We look at 11 crystals of space group Imm2 in this table. The mean nearest-neighbour distance and maximum atomic spin moment were calculated with PBE, using the unnamed plane-wave code.

```
crystal,mean nearest-neighbour distance (Å),max. spin moment of an atom (μB)
Eu2MnCrBi4,3.0751,6.792
Eu2MnCrSb4,2.9647,6.741
Eu2MnCrAs4,2.7289,6.658
Fe2CoNi,2.4696,2.472
MnFe2Co,2.4506,2.378
EuGd2O3,2.3084,6.587
HfTiNbO6,2.1270,0.404
BaSrRu2O6,2.1259,1.025
Zn3Cu2O5,1.9817,0.558
YTiAl2O6,1.9343,0.685
TiVO4,1.9080,0.775
```

The largest maximum atomic spin moment belongs to Eu2MnCrBi4 (6.792 μB). The smallest maximum atomic spin moment belongs to HfTiNbO6 (0.404 μB). Crystals with a larger maximum atomic spin moment tend to have a larger mean nearest-neighbour distance as well. Compare TiVO4 with HfTiNbO6. The maximum atomic spin moment is 0.775 μB for TiVO4 and 0.404 μB for HfTiNbO6. By the tendency, you would expect the opposite of what we find: the mean nearest-neighbour distance of TiVO4 is smaller, 1.9080 Å against 2.1270 Å. In the series Eu2MnCrAs4 6.658 μB, Eu2MnCrSb4 6.741 μB, Eu2MnCrBi4 6.792 μB, one element moves down its group. The maximum atomic spin moment goes up every time. Among the crystals that contain europium, 4 in all, the mean maximum atomic spin moment is 6.694 μB. Among the others it is 1.185 μB. These results say nothing about whether each crystal can be made. Some of them exist only on paper.